## Band gap on the k-point mesh and maximum atomic spin moment of crystals of space group I4/mcm: Calculated Values

Calculated with r2SCAN in VASP, the band gap on the k-point mesh and maximum atomic spin moment of 18 crystals of space group I4/mcm are collected in the table below. Structures come from a prior relaxation with PBE+U. Gaps under 0.1 eV are given as zero. The mean atomic mass comes from the chemical formula, not from the calculations.

| crystal | gap on the k-point mesh (eV) | mean atomic mass (u) | max. spin moment of an atom (μB) |
|---|---|---|---|
| SrLa2FeO5 | 0.1 | 55.70 | 3.5 |
| MnHgF4 | 0.6 | 55.25 | 4.6 |
| Ba3VO4F | 0.5 | 60.66 | 1.7 |
| Sr3MnO5 | 1.1 | 44.20 | 2.6 |
| FeHgF4 | 0.0 | 55.40 | 3.8 |
| BaNi2B2O6 | 0.9 | 33.85 | 1.7 |
| Cs4VCuF8 | 0.0 | 57.01 | 2.6 |
| Sr3CrO4F | 1.2 | 44.21 | 2.7 |
| MnPtF4 | 1.8 | 54.34 | 4.6 |
| Na4CoCuF8 | 0.1 | 26.17 | 2.7 |
| Ba2SrVO5 | 0.3 | 54.80 | 0.9 |
| CdNiF4 | 2.2 | 41.18 | 1.8 |
| SrCoF4 | 1.8 | 37.09 | 2.8 |
| MnInF4 | 0.0 | 40.96 | 3.8 |
| Ca3CoO4F | 0.8 | 29.13 | 2.9 |
| FeAuF4 | 0.6 | 54.80 | 4.2 |
| CaFeF4 | 1.1 | 28.65 | 3.7 |
| BaMn2B2O6 | 0.9 | 33.17 | 4.5 |

Sorting by the maximum atomic spin moment leaves the mean atomic mass without a clear pattern.